Listed below are 9 crystals of space group P3m1 that contain antimony with their formation energy, volume per atom and density, calculated in UPET at the PET-OMAD-S level. The column of mean atomic mass is derived from the formula alone.

<table>
<tr><th>crystal</th><th>formation energy (eV/atom)</th><th>volume per atom (Å³)</th><th>mean atomic mass (u)</th><th>density (g/cm³)</th></tr>
<tr><td>GaIn4B3Sb8</td><td>0.30</td><td>26.76</td><td>96</td><td>5.954</td></tr>
<tr><td>AlIn2Sb2As</td><td>-0.12</td><td>30.48</td><td>96</td><td>5.222</td></tr>
<tr><td>Ga3In2AuSb6</td><td>-0.02</td><td>30.47</td><td>114</td><td>6.206</td></tr>
<tr><td>Al2Ga3InSb6</td><td>-0.10</td><td>29.68</td><td>92</td><td>5.168</td></tr>
<tr><td>Al2Ga3SbN6</td><td>-0.63</td><td>11.97</td><td>39</td><td>5.419</td></tr>
<tr><td>Al2InSbAs2</td><td>-0.22</td><td>26.39</td><td>73</td><td>4.619</td></tr>
<tr><td>Ga2SbAs3</td><td>-0.05</td><td>25.90</td><td>81</td><td>5.193</td></tr>
<tr><td>In3Bi2Sb</td><td>0.01</td><td>36.79</td><td>147</td><td>6.651</td></tr>
<tr><td>BSbN2</td><td>0.28</td><td>10.62</td><td>40</td><td>6.276</td></tr>
</table>

Crystals with a higher density tend to have a higher formation energy. Al2Ga3SbN6 and Al2Ga3InSb6 depart from this tendency. The density of Al2Ga3SbN6 is higher (5.419 g/cm³ against 5.168 g/cm³), but its formation energy is lower (-0.63 eV/atom against -0.10 eV/atom). A further exception concerns In3Bi2Sb and GaIn4B3Sb8: In3Bi2Sb has the higher density (6.651 g/cm³ against 5.954 g/cm³), yet its formation energy is lower (0.01 eV/atom against 0.30 eV/atom). For the 4 crystals that contain aluminium, the mean density is 5.107 g/cm³. The remaining entries average 6.056 g/cm³.